# Calculated volumes per atom of crystals that contain aluminium

This table gives calculated values of volumes per atom for 10 crystals that contain aluminium. The calculations were done with CHGNet 0.3.0 in the chgnet package. The mean atomic mass is included for comparison. It follows from the formula rather than from the calculations.

```
crystal	volume per atom (Å³)	mean atomic mass (u)
Mn3Al (Pm-3n)	11.771	47.95
AlCoRuSn (P4mm)	14.435	76.42
GaAl3As4 (Amm2)	23.612	56.29
Al3Cu2 (P-3m1)	15.099	41.61
AlAgO2 (P6_3/mmc)	11.407	41.71
Al3Ga2As5 (I-4m2)	23.663	59.50
AlIn4BN6 (P3m1)	13.491	48.43
MnAl2O4 (spinel)	10.218	24.70
Sc2Al3In2N7 (R3m)	10.625	35.61
TaAl2 (I4/mmm)	16.741	78.30
```

Of the crystals in the table, Al3Ga2As5 has the largest volume per atom, at 23.663 Å³, and MnAl2O4 has the smallest, at 10.218 Å³. In most cases, a crystal whose volume per atom is larger also has a higher mean atomic mass. Not every pair follows this. The mean atomic mass of GaAl3As4 (56.29 u) is lower than that of AlCoRuSn (76.42 u), even though GaAl3As4 has a larger volume per atom, 23.612 Å³ against 14.435 Å³.